## Crystals of four elements: density, mean nearest-neighbour distance and maximum zone-centre phonon frequency without LO shift

Below are 8 crystals of four elements. We calculated their density, mean nearest-neighbour distance and maximum zone-centre phonon frequency without LO shift with PET-OMat-S, using UPET.

| crystal | density (g/cm³) | mean nearest-neighbour distance (Å) | max. phonon at Γ, no LO shift (cm⁻¹) |
|---|---|---|---|
| Mn3FeNiPd3 (Imm2) | 8.80 | 2.62 | 238.2 |
| ZrTiPt2Si2 (Pmn2_1) | 10.27 | 2.53 | 404.1 |
| AlNi2PtIr4 (R-3m) | 16.80 | 2.53 | 407.9 |
| Ti2TaRuSi4 (Pmmm) | 6.93 | 2.53 | 392.9 |
| Ga2InAs2P (P3m1) | 4.87 | 2.49 | 313.1 |
| V2MnCoAs2 (R3m) | 7.17 | 2.36 | 321.4 |
| Ta2W3CN4 (P3m1) | 15.25 | 2.20 | 698.7 |
| TaWCN (P-6) | 14.15 | 2.08 | 796.6 |

The maximum zone-centre phonon frequency without LO shift spans from 238.2 cm⁻¹ for Mn3FeNiPd3 to 796.6 cm⁻¹ for TaWCN. Crystals with a higher maximum zone-centre phonon frequency without LO shift tend to have a higher density as well. Compare Ti2TaRuSi4 (maximum zone-centre phonon frequency without LO shift 392.9 cm⁻¹, density 6.93 g/cm³) with Mn3FeNiPd3 (maximum zone-centre phonon frequency without LO shift 238.2 cm⁻¹, density 8.80 g/cm³). Ti2TaRuSi4 has the higher maximum zone-centre phonon frequency without LO shift, yet the lower density.